We ran HSE06 in the unnamed plane-wave code on 7 crystals of space group R-3. What came out is the band gap, transverse speed of sound and elastic constant C11 you see in the table.

| crystal | band gap (eV) | transverse speed of sound (km/s) | C11 (GPa) |
|---|---|---|---|
| MgHfF6 | 9.7 | 3.1 | 120.6 |
| Ca2ScBiO6 | 4.1 | 3.7 | 272.3 |
| CoPtF6 | 3.7 | 2.1 | 57.6 |
| CaPbO3 | 2.9 | 2.7 | 217.0 |
| CoPtCl6 | 2.7 | 2.2 | 57.2 |
| CoPtBr6 | 1.9 | 1.7 | 48.4 |
| CoPtH6 | 0.0 | 2.0 | 87.2 |

Put the transverse speed of sound next to the band gap. Mostly, when one goes up, so does the other. The trend isn't perfect. Compare Ca2ScBiO6 with MgHfF6. Transverse speed of sound: 3.7 km/s and 3.1 km/s. Band gap: 4.1 eV and 9.7 eV. So Ca2ScBiO6 has the higher transverse speed of sound, but its band gap is smaller.